Listed here are 11 crystals of space group P1 that contain chlorine with their lattice parameter a and lattice parameter b, calculated at the PBE+D3(BJ) level using GPAW.

| crystal | a (Å) | b (Å) |
|---|---|---|
| SbI3Cl7F | 7.01 | 7.1459 |
| TaNbBr5Cl3 | 6.94 | 6.9811 |
| ZrHfBr7Cl | 6.45 | 6.6232 |
| ZrBr3Cl | 6.45 | 6.6046 |
| YTaBr7Cl | 6.50 | 6.5476 |
| ZrHfBr3Cl5 | 6.30 | 6.4820 |
| Zr2Br3Cl5 | 6.30 | 6.4694 |
| HfTiBr5Cl3 | 6.21 | 6.3576 |
| SbI3Cl3F5 | 6.26 | 6.3372 |
| YTaBr3Cl5 | 6.31 | 6.3180 |
| HfTiBrCl7 | 6.14 | 6.3101 |

Crystals with a larger lattice parameter a mostly have a larger lattice parameter b as well. Compared with HfTiBr5Cl3, YTaBr3Cl5 has a larger lattice parameter a, 6.31 Å against 6.21 Å. Its lattice parameter b, however, is smaller: 6.3180 Å for YTaBr3Cl5 and 6.3576 Å for HfTiBr5Cl3. Of the crystals in the table, 4 contain hafnium. Their mean lattice parameter a is 6.28 Å, compared with 6.54 Å for the remaining ones.